Crystals that contain potassium and their calculated bulk modulus, minimum optical phonon frequency, Young's modulus and longitudinal speed of sound

Here are 9 crystals that contain potassium with their bulk modulus, minimum optical phonon frequency, Young's modulus and longitudinal speed of sound. Every value comes from a MACE-MPA-0+D3(BJ) calculation in MACE.

```
crystal    structure  bulk modulus (GPa)  min. optical phonon at Γ (cm⁻¹)  Young's modulus (GPa)  longitudinal speed of sound (km/s)
KScSn2O6        Amm2                 126                             51.4                    165                                6.43
KLaSn2O6      P4/mmm                 158                             62.5                    218                                6.60
KScTi2O6      P4/mmm                 188                           -263.6                    186                                8.34
K2BiSbO4          C2                  32                             74.3                     49                                3.30
KHf2BiO6        Amm2                 140                             41.5                    187                                5.39
KLaHf2O6      P4/mmm                 178                            -56.9                    236                                6.30
KLaZr2O6        Pmm2                 142                             49.1                    178                                6.69
K2LaScTe4       C2/m                  28                             59.1                     43                                3.33
KLiTa2O6        Cmmm                 136                           -237.5                    245                                6.36
```

Looking at longitudinal speed of sound, the range runs from 3.30 km/s for K2BiSbO4 up to 8.34 km/s for KScTi2O6. As the bulk modulus goes up, the longitudinal speed of sound mostly goes up with it.

KHf2BiO6 breaks this: its bulk modulus is higher than that of KScSn2O6, 140 GPa against 126 GPa, yet its longitudinal speed of sound is lower, 5.39 km/s against 6.43 km/s. Compare KLaHf2O6 with KLaZr2O6 as well. The bulk modulus is higher for KLaHf2O6, 178 GPa against 142 GPa, yet the longitudinal speed of sound of KLaHf2O6 is lower: 6.30 km/s against 6.69 km/s for KLaZr2O6. In this table, a negative phonon frequency stands for an imaginary one. An imaginary frequency means the structure is not stable in this form. These results do not settle whether every crystal here can be made. Some of them are only known on paper.